### Summary of transverse speed of sound and elastic constant C44 in crystals of space group P3m1

Below are 8 crystals of space group P3m1 with their transverse speed of sound and elastic constant C44, all computed at the MACE-MPA-0 level using MACE.

```json
[
  {"crystal": "In5Cu6Ag", "transverse speed of sound (km/s)": 0.80, "C44 (GPa)": 3.23},
  {"crystal": "Hg6TeSe2S3", "transverse speed of sound (km/s)": 1.36, "C44 (GPa)": 11.59},
  {"crystal": "Sr3GeTe", "transverse speed of sound (km/s)": 1.67, "C44 (GPa)": 16.23},
  {"crystal": "MnCoTeSe", "transverse speed of sound (km/s)": 1.97, "C44 (GPa)": 34.47},
  {"crystal": "AlGa2As3", "transverse speed of sound (km/s)": 2.72, "C44 (GPa)": 29.30},
  {"crystal": "Co11Pd3", "transverse speed of sound (km/s)": 3.04, "C44 (GPa)": 72.39},
  {"crystal": "ZrHf2WN4", "transverse speed of sound (km/s)": 3.19, "C44 (GPa)": 125.10},
  {"crystal": "NbMo7N8", "transverse speed of sound (km/s)": 4.10, "C44 (GPa)": 170.55}
]
```

The highest elastic constant C44 in the table belongs to NbMo7N8 (170.55 GPa), the lowest to In5Cu6Ag (3.23 GPa). Crystals with a higher elastic constant C44 tend to have a higher transverse speed of sound as well. Despite an elastic constant C44 of 34.47 GPa, higher than the 29.30 GPa of AlGa2As3, MnCoTeSe has a transverse speed of sound of 1.97 km/s, which is lower than the 2.72 km/s of AlGa2As3. Mean elastic constant C44: 20.76 GPa for the 3 crystals that contain tellurium, 80.11 GPa for the others.